This table gives calculated mean nearest-neighbour distance and formation energy for 14 crystals that contain nitrogen. The method is PBE, and the calculations were done in VASP. The mean atomic mass comes from the formula alone, not from the calculations.

```
crystal,mean nearest-neighbour distance (Å),mean atomic mass (u),formation energy (eV/atom)
ZrHf3Nb2N6 (P3m1),2.23,74.71,-1.52
Zr2NbN3 (Cmcm),2.24,52.90,-1.50
Zr2TaNbN4 (P-6m2),2.23,64.04,-1.40
ScAlGaN3 (Imm2),2.09,30.61,-0.97
ZrNb4C2N3 (R-3m),2.22,52.89,-0.92
Ta2CrN3 (P-6),2.06,75.99,-0.78
ZrHfW2N4 (P-3m1),2.23,86.68,-0.77
HfTa2CrN4 (P3m1),1.98,81.05,-0.76
Ta3Nb3C4N2 (C2),2.13,74.80,-0.52
V4N (Pm-3m),2.13,43.55,-0.48
SiGeSnN4 (Cm),1.95,39.35,-0.12
In5BN6 (Pmm2),1.98,55.75,0.12
AlInAs2N4 (P-4m2),2.06,43.46,0.32
Pt2NCl (P4_2),2.01,109.90,0.38
```

Zr2NbN3 has the largest mean nearest-neighbour distance in the table, 2.24 Å. The smallest mean nearest-neighbour distance belongs to SiGeSnN4, at 1.95 Å. Crystals with a higher formation energy tend to have a smaller mean nearest-neighbour distance. ZrHfW2N4 and ScAlGaN3 go against this. Although ZrHfW2N4 has the higher formation energy of the two (-0.77 eV/atom and -0.97 eV/atom), its mean nearest-neighbour distance of 2.23 Å is larger than the 2.09 Å of ScAlGaN3. Ta3Nb3C4N2 and Ta2CrN3 form a further exception. For Ta3Nb3C4N2 the formation energy is -0.52 eV/atom and for Ta2CrN3 it is -0.78 eV/atom, so Ta3Nb3C4N2 has the higher formation energy. Even so, the mean nearest-neighbour distance of Ta3Nb3C4N2, 2.13 Å, is larger than that of Ta2CrN3, 2.06 Å.